The following table holds 15 indium-doped crystals together with their change in volume per atom and substitution energy, all calculated by me with PBE in VASP.

| crystal | crystal structure | defect | change in volume (%) | substitution energy (eV) |
|---|---|---|---|---|
| Sc2Si2O7 | C2/m | In-doped, cell of 33 atoms | 0.9 | 5.1 |
| SiC | zinc blende | In-doped, cell of 54 atoms | 1.9 | 4.5 |
| ScAlO3 | R32 | In-doped, cell of 40 atoms | 2.6 | 3.8 |
| Si7Ge | Cm | In-doped, cell of 32 atoms | 1.4 | 1.2 |
| NiSi2 | fluorite | In-doped, cell of 24 atoms | 3.0 | 1.1 |
| GaFeO3 | R32 | In-doped, cell of 40 atoms | 1.9 | 0.9 |
| Si7Sn | P-43m | In-doped, cell of 32 atoms | -0.1 | 0.7 |
| Ba2AgSi3 | Fddd | In-doped, cell of 24 atoms | 2.5 | 0.7 |
| Si5Sn | P2/m | In-doped, cell of 24 atoms | -0.3 | 0.5 |
| Si2Ge3Sn | P3m1 | In-doped, cell of 24 atoms | 2.1 | 0.3 |
| Cu2SnBi | P-6m2 | In-doped, cell of 32 atoms | -0.1 | 0.1 |
| Li2CdPb | Heusler | In-doped, cell of 32 atoms | 0.4 | -0.1 |
| PdIr2 | I4/mmm | In-doped, cell of 27 atoms | 1.3 | -0.1 |
| NiAg | R-3m | In-doped, cell of 32 atoms | 0.5 | -0.7 |
| Ir3RuO8 | Cmmm | In-doped, cell of 24 atoms | 2.6 | -1.1 |

In this table I find no clear relation between the change in volume per atom and the substitution energy. The mean change in volume per atom is 0.4 % among the 4 crystals that contain tin and 1.7 % among the others.